# Longitudinal speed of sound, elastic constant C44 and density of crystals that contain nitrogen from calculation

The table below collects the calculated longitudinal speed of sound, elastic constant C44 and density of 7 crystals that contain nitrogen, obtained with SevenNet-0 in SevenNet. Calculations of this kind do not show whether all of these crystals can be made, and some of them exist only on paper.

```
crystal           longitudinal speed of sound (km/s)  C44 (GPa)  density (g/cm³)
Sc3AlN4 (Pm-3m)                                9.492        121            4.185
Mg3GaN (Pm-3m)                                 5.097         29            3.170
TaMoN2 (P-3m1)                                 6.738         99           11.983
ZrNb3N4 (P-6m2)                                7.417        128            7.888
InBPN (P3m1)                                   5.183         23            5.044
TiNb2CN2 (P-6m2)                               8.174         90            6.906
CrW2MoN4 (P-3m1)                               6.311         26           11.957
```

Broadly, the longitudinal speed of sound and the elastic constant C44 move in the same direction: the higher the one, the higher the other, with some exceptions. For Sc3AlN4, the longitudinal speed of sound of 9.492 km/s exceeds the 7.417 km/s of ZrNb3N4, yet its elastic constant C44 is lower, 121 GPa against 128 GPa, contrary to the trend.